For 19 crystals that contain platinum, the density and density of states near the Fermi level were calculated with LDA, using VASP. The results are gathered in the table below. The mean atomic mass in the table is not a result of the calculations. It follows directly from the formula.

```
crystal	structure	density (g/cm³)	DOS within 0.2 eV of the Fermi level (states/eV per atom)	mean atomic mass (u)
Pt2W	Cmcm	21.46	0.42	191.33
PtW	Pmma	21.21	0.65	189.46
Pt4Mo	I4/m	19.71	0.88	175.25
Au2PdPt	P-6m2	18.51	0.55	173.86
PtRh	R-3m	17.60	1.61	149.00
PtBi	NiAs type	15.08	0.45	202.03
LiPt2Ge	Heusler	14.61	0.54	117.43
CdPtPb	Imma	13.76	0.38	171.56
NiPtMo2	Pmm2	13.50	0.79	111.42
MnFeNi4Pt2	Pmmm	13.06	0.99	91.96
BaHfPt2	Amm2	11.97	0.72	176.50
Pd2Pt2Si3Ge	Pm	10.61	0.25	94.99
LiGa2Pt	Heusler	10.33	0.22	85.37
PdPtSi2	P2_1/m	10.20	0.24	89.42
PdPtSi2	Pmc2_1	10.20	0.25	89.42
PdPtS2	R3m	9.10	0.52	91.41
NiPtS2	R3m	8.57	0.56	79.47
PtSnSe4	P-3m1	7.98	0.20	104.95
CoNiPtSi6	Imm2	6.56	0.15	53.47
```

- Crystals with a higher mean atomic mass tend to have a higher density as well.
- The tendency is not without exceptions. Compare PtSnSe4 with LiGa2Pt: the mean atomic mass of PtSnSe4, 104.95 u, is higher than the 85.37 u of LiGa2Pt, and yet the density of PtSnSe4, 7.98 g/cm³, is lower than that of LiGa2Pt, 10.33 g/cm³.
- PtSnSe4 is less dense than LiGa2Pt even though its atoms are heavier. The explanation lies in the volume per atom, which is 21.840 Å³ for PtSnSe4 and 13.729 Å³ for LiGa2Pt. Density is the mean atomic mass divided by this volume, so the extra room more than offsets the extra mass.
- Likewise, BaHfPt2 has a higher mean atomic mass than PtRh (176.50 u and 149.00 u), and still its density is lower, at 11.97 g/cm³ for BaHfPt2 and 17.60 g/cm³ for PtRh.
- The volume per atom of BaHfPt2 is 24.488 Å³, while that of PtRh is 14.060 Å³. Because density is mean atomic mass over volume per atom, this larger volume is what makes BaHfPt2 the less dense of the two, despite its heavier atoms.
- Although Au2PdPt and BaHfPt2 differ little in mean atomic mass (173.86 u against 176.50 u), their densities are clearly apart: 18.51 g/cm³ against 11.97 g/cm³.